Notes on crystals of four elements: Young's modulus and bulk modulus

The table below covers 8 crystals of four elements. Its columns give the Young's modulus and bulk modulus. None of these values was measured. They come from MACE-MPA-0 calculations in MACE.

```
crystal,Young's modulus (GPa),bulk modulus (GPa)
KLi2AuO2 (Ama2),18,27
ZrZn4Bi2P2 (P4/mmm),56,60
CaCoPdAs2 (I-4m2),63,73
Ba2SiGeO6 (P2_1),67,51
RbLaMg4As4 (P2/m),73,48
ScZr3GaIn (P3m1),118,93
HfCoNiSi2 (P4_2/mmc),224,175
Ti2V2Si3Ge (Pm),225,143
```

Compare the Young's modulus with the bulk modulus. On the whole, a higher Young's modulus comes with a higher bulk modulus. Take RbLaMg4As4 and ZrZn4Bi2P2. The Young's modulus of RbLaMg4As4 is higher, 73 GPa against 56 GPa. But its bulk modulus is lower, 48 GPa against 60 GPa. Among the crystals that contain silicon, 3 in all, the mean Young's modulus is 172 GPa. Among the others it is 66 GPa.